# Calculated band gaps for crystals that contain lithium

For 10 crystals that contain lithium we calculated the band gaps with LDA in GPAW 26.7.0, and the results are gathered in the table below. The geometries were taken from an earlier relaxation with HSE06. The mean atomic mass in the table was not calculated but simply worked out from each formula.

| crystal | band gap (eV) | mean atomic mass (u) |
|---|---|---|
| Li9BiSb2 (Immm) | 0.621 | 43 |
| BaSrLi2Bi2 (P-3m1) | 0.483 | 109 |
| Li8SnPbO8 (Amm2) | 1.966 | 28 |
| Li8ZrSnO8 (Amm2) | 3.258 | 22 |
| Li8TiSnO8 (Amm2) | 3.469 | 19 |
| Ba2SrCaLi4Bi4 (C2/m) | 0.287 | 106 |
| Li8SiSnO8 (Amm2) | 3.387 | 18 |
| Li2O (antifluorite) | 4.867 | 10 |
| LiNbO3 (R3c) | 3.576 | 30 |
| Li2SeC2SN2 (Pm) | 3.975 | 22 |

Sorting the table by mean atomic mass shows the band gap mostly falling, so crystals with a higher mean atomic mass usually have a smaller band gap. LiNbO3 and Li8ZrSnO8 break the pattern: LiNbO3 has the higher mean atomic mass of the two (30 u versus 22 u), and still its band gap (3.576 eV) is larger than that of Li8ZrSnO8 (3.258 eV).

A further exception is found in Li2SeC2SN2 and Li8SiSnO8, where Li2SeC2SN2 has the higher mean atomic mass of the two (22 u versus 18 u) while its band gap (3.975 eV) is larger than that of Li8SiSnO8 (3.387 eV). Taken as a group, the 3 crystals that contain bismuth have a mean band gap of 0.464 eV, the others one of 3.500 eV.